Calculated density, Poisson's ratio and Debye temperature of crystals of two elements

For 21 crystals of two elements we compute the density, Poisson's ratio and Debye temperature with optB88-vdW in CP2K. The table gives the values.

| crystal | density (g/cm³) | Poisson's ratio | elastic Debye temperature (K) |
|---|---|---|---|
| WMo (CsCl type) | 14.6 | 0.297 | 398.45 |
| NbAs (I4_1md) | 7.7 | 0.281 | 407.08 |
| PdTe (NiAs type) | 8.5 | 0.397 | 184.01 |
| SrCa3 (Cu3Au type) | 1.9 | 0.304 | 178.18 |
| AlAg3 (Cu3Au type) | 8.4 | 0.373 | 224.88 |
| PtS2 (Pa-3) | 8.2 | 0.348 | 302.78 |
| AlN (zinc blende) | 3.2 | 0.231 | 941.12 |
| YIn3 (Cu3Au type) | 7.1 | 0.312 | 207.04 |
| TaP (I4_1md) | 11.0 | 0.257 | 427.23 |
| TaSe2 (Pa-3) | 8.5 | 0.341 | 250.67 |
| PdP2 (Pa-3) | 5.7 | 0.230 | 511.57 |
| TiRu (CsCl type) | 8.5 | 0.292 | 481.58 |
| TaNb (CsCl type) | 12.6 | 0.393 | 234.59 |
| SiGe (wurtzite) | 3.8 | 0.190 | 448.73 |
| CdSe (rock salt) | 6.6 | 0.295 | 242.76 |
| TaP (WC type) | 11.0 | 0.240 | 441.06 |
| SiGe (P-6m2) | 3.8 | 0.192 | 448.32 |
| PdGe (Pnma) | 8.7 | 0.328 | 287.42 |
| AuPt (P4/mmm) | 19.3 | 0.419 | 171.68 |
| TaAs (I4_1md) | 11.9 | 0.278 | 346.33 |
| CdSe (zinc blende) | 5.3 | 0.370 | 170.47 |

The Poisson's ratio and the Debye temperature tend to run in opposite directions: where the Poisson's ratio is higher, the Debye temperature is usually lower. A case that does not fit is the comparison of PtS2 (Poisson's ratio 0.348, Debye temperature 302.78 K) with SrCa3 (Poisson's ratio 0.304, Debye temperature 178.18 K), where the higher Poisson's ratio is accompanied by a higher Debye temperature.